## Table of Poisson's ratio and density of states near the Fermi level for crystals of space group P2/m

Below are 11 crystals of space group P2/m with their Poisson's ratio and density of states near the Fermi level, each calculated with PBEsol using the unnamed code.

| crystal | Poisson's ratio | DOS within 0.2 eV of the Fermi level (states/eV per atom) |
|---|---|---|
| TiTaNb2C4 | 0.2176 | 0.3 |
| WMo3 | 0.2991 | 0.6 |
| TaWMo2 | 0.3049 | 0.4 |
| ZrHfMo2N4 | 0.2315 | 0.3 |
| WMo3N4 | 0.2345 | 0.4 |
| ReW3 | 0.3025 | 0.7 |
| HfNbMo2N4 | 0.2570 | 0.4 |
| NbWMo2 | 0.3073 | 0.5 |
| ScVMo2 | 0.3648 | 1.0 |
| HfVMo2 | 0.3687 | 1.1 |
| TiTaMo2 | 0.3663 | 1.1 |

The 3 crystals that contain nitrogen have a mean density of states near the Fermi level of 0.4 states/eV per atom, the others one of 0.7 states/eV per atom. As a rule, a higher Poisson's ratio goes with a higher density of states near the Fermi level in this table. Compare TaWMo2 and WMo3: the Poisson's ratio is 0.3049 against 0.2991, the density of states near the Fermi level 0.4 states/eV per atom against 0.6 states/eV per atom, so TaWMo2 combines a higher Poisson's ratio with a density of states near the Fermi level that is lower.